## Surface energy and density of states near the Fermi level for a set of films with (001) faces

This entry collects 6 films with (001) faces. For each one, the surface energy and density of states near the Fermi level were calculated with RPBE, and the runs were done in SIESTA 5.4.2.

| crystal | crystal structure | film | surface energy (J/m²) | DOS within 0.2 eV of the Fermi level (states/eV per atom) |
|---|---|---|---|---|
| Ti2N(001) | rutile | 4.6 Å | 2.5 | 1.084 |
| Ti7C2N5(001) | C2/m | 13.2 Å | 2.0 | 0.355 |
| NiSi(001) | Pmmn | 18.7 Å | 1.8 | 0.391 |
| ZrN(001) | rock salt | 9.2 Å | 1.4 | 0.429 |
| VO2(001) | P4_2/mnm | 7.1 Å | 1.1 | 0.440 |
| TiNiSi2(001) | Pmmn | 4.8 Å | 1.0 | 0.607 |

If you sort the entries by density of states near the Fermi level, the surface energy does not follow any clear pattern. If you separate out the 3 crystals that contain nitrogen, their mean surface energy comes to 2.0 J/m². The remaining crystals have a mean of 1.3 J/m². The surface energy spans a range from 1.0 J/m² for TiNiSi2(001) up to 2.5 J/m² for Ti2N(001), which mark the lowest and highest values in the set.